Calculated density, minimum optical phonon frequency, shear modulus and lattice thermal conductivity at 300 K of crystals that contain beryllium

These are my PBEsol results from GPAW 26.7.0 for 7 crystals that contain beryllium, listing the density, minimum optical phonon frequency, shear modulus and lattice thermal conductivity at 300 K of each.

\begin{tabular}{lrrrrr}
\hline
crystal & structure & density (g/cm³) & min. optical phonon at Γ (cm⁻¹) & shear modulus (GPa) & lattice thermal conductivity at 300 K (W/(m K)) \\
\hline
BeTe & wurtzite & 5.1 & 65.3 & 40 & 68.10 \\
Be2SeS & I-42d & 3.4 & 155.8 & 59 & 58.20 \\
Be4Te3Se & P-4m2 & 5.0 & 75.8 & 43 & 45.21 \\
ZnBeS2 & P3m1 & 3.4 & 108.2 & 44 & 31.70 \\
ZnBeS2 & P-4m2 & 3.5 & 144.2 & 46 & 31.20 \\
LiBePS4 & I-4 & 2.2 & 108.2 & 20 & 6.39 \\
NaBeBi & P6\_3/mmc & 5.5 & 35.1 & 22 & 4.65 \\
\hline
\end{tabular}

Of all the entries, Be2SeS comes out with the highest shear modulus (59 GPa), while the lowest shear modulus belongs to LiBePS4 (20 GPa). Crystals with a higher minimum optical phonon frequency mostly have a higher shear modulus as well, though not in every case. I'd point to LiBePS4 and BeTe as one exception. The minimum optical phonon frequency is 108.2 cm⁻¹ for LiBePS4 and 65.3 cm⁻¹ for BeTe, while the shear modulus is 20 GPa for LiBePS4 and 40 GPa for BeTe, so the shear modulus of LiBePS4 is lower despite its higher minimum optical phonon frequency.